Below are 13 single layers that contain sulfur. For each, mean nearest-neighbour distance and band gap were calculated with r2SCAN, using VASP 6.6.1.

```
crystal        mean nearest-neighbour distance (Å)  band gap (eV)
ScGe2SbS5                                    2.635          0.959
W2MoSe2S4                                    2.431          1.749
Al6Te3Se2S                                   2.510          1.851
TaMoSe3S                                     2.488          0.000
Mn2AsPS6                                     2.246          0.172
NbW3Te6S2                                    2.574          0.000
W3TeSe3S2                                    2.482          1.635
AlGa3In2Se4S2                                2.425          2.251
Re2MoS6                                      2.389          0.000
W3Te2S4                                      2.480          1.570
NbW3TeSe4S3                                  2.483          0.000
Ga8Se5S3                                     2.390          2.570
W2Te3S                                       2.564          1.166
```

ScGe2SbS5 has the largest mean nearest-neighbour distance in the table, 2.635 Å. The smallest mean nearest-neighbour distance belongs to Mn2AsPS6, with 2.246 Å. Here the band gap says little about the mean nearest-neighbour distance. No clear trend is seen.